Calculated band gap, density, formation energy and volume per atom for crystals that contain oxygen

Below are the band gap, density, formation energy and volume per atom of 15 crystals that contain oxygen. Each value comes from a WC calculation carried out in SIESTA.

```
crystal,structure,band gap (eV),density (g/cm³),formation energy (eV/atom),volume per atom (Å³)
Au2ClO3,R-3m,0.00,8.226,0.0997,16.1
Nb4Sb2O,P-6m2,0.00,8.081,-0.4441,18.5
GaAgO2,P3m1,0.00,6.478,-0.9501,13.4
TaGePbBiO6,F-43m,0.00,8.326,-1.4991,15.3
BaGeO3,cubic perovskite,0.00,6.977,-2.2718,12.3
MgZnSiO4,Cm,2.58,3.878,-2.3157,11.1
Y2Si3N4O3,P-42_1m,2.70,4.322,-2.3209,11.7
ScInSiGeO7,P1,3.17,4.583,-2.4920,12.3
LuGaO3,C2/m,3.04,8.056,-2.6853,12.1
LiAlO2,P4_12_12,4.51,2.576,-2.7614,10.6
BaTi2PbO6,Amm2,1.72,7.058,-2.9082,12.6
La3TiO6,P-62m,0.00,4.620,-3.1733,20.1
LaScTa2O8,C222,2.35,6.288,-3.2819,14.8
Hf2TiSiO8,Pm,1.93,7.223,-3.3444,10.7
LaScAl2O6,Imm2,3.67,5.391,-3.4076,10.3
```

BaGeO3 and LuGaO3 have nearly the same volume per atom, 12.3 Å³ and 12.1 Å³, but clearly different band gaps, 0.00 eV and 3.04 eV. On the whole, the band gap is smaller where the volume per atom is larger, although the rule is not strict. ScInSiGeO7 and Hf2TiSiO8 provide a counterexample. The volume per atom of ScInSiGeO7 is larger (12.3 Å³ against 10.7 Å³), but the band gap of ScInSiGeO7 is larger (3.17 eV against 1.93 eV). The comparison of LaScTa2O8 and BaGeO3 gives one more exception, because LaScTa2O8 has the larger volume per atom (14.8 Å³ against 12.3 Å³) and still a band gap that is larger, namely 2.35 eV for LaScTa2O8 compared with 0.00 eV for BaGeO3. A mean band gap of 3.06 eV belongs to the 3 crystals that contain scandium, and one of 1.37 eV to all the others.

The band gaps here come from WC, which usually places them below the measured ones.